# Minimum direct gaps for a set of crystals that contain zinc

For this exercise I calculated the minimum direct gaps of 13 crystals that contain zinc with PBE, running GPAW 26.7.0, and collected the results in the table below. All calculations start from structures relaxed with another method, r2SCAN. Unlike the other columns, the mean atomic mass needs no calculation beyond the formula.

```
crystal        structure  mean atomic mass (u)  minimum direct gap (eV)
MgZr2ZnO6             Cm                 36.81                     2.83
CaZnC2O6             R-3                 22.55                     5.02
Zn6TeSe3S2            P2                 68.41                     0.48
Sc3Zn2InO8          R-3m                 36.32                     3.00
Zn3Be2HgS6          P3m1                 50.59                     0.97
ZnCdC2O6             R-3                 29.78                     4.12
Zn2CdSnTe2Se2       Cmm2                 96.88                     1.17
ZnCS3               R-3c                 34.71                     1.09
MgTi2ZnO6           C2/c                 28.14                     3.57
Zn2CdHgS4             Cm                 71.50                     0.86
Zn4Se3S            P-43m                 66.31                     1.46
ZnCdSe2             P3m1                 83.93                     0.72
MgZn8CdSe10         P3m1                 72.47                     1.00
```

No crystal in the table has a minimum direct gap above that of CaZnC2O6 (5.02 eV) or below that of Zn6TeSe3S2 (0.48 eV). I see a tendency for minimum direct gap and mean atomic mass to move in opposite directions, with some exceptions. Compare Zn2CdSnTe2Se2 with Zn6TeSe3S2: with minimum direct gap values of 1.17 eV and 0.48 eV, the minimum direct gap of Zn2CdSnTe2Se2 is larger. Its mean atomic mass, however, is higher, at 96.88 u against 68.41 u.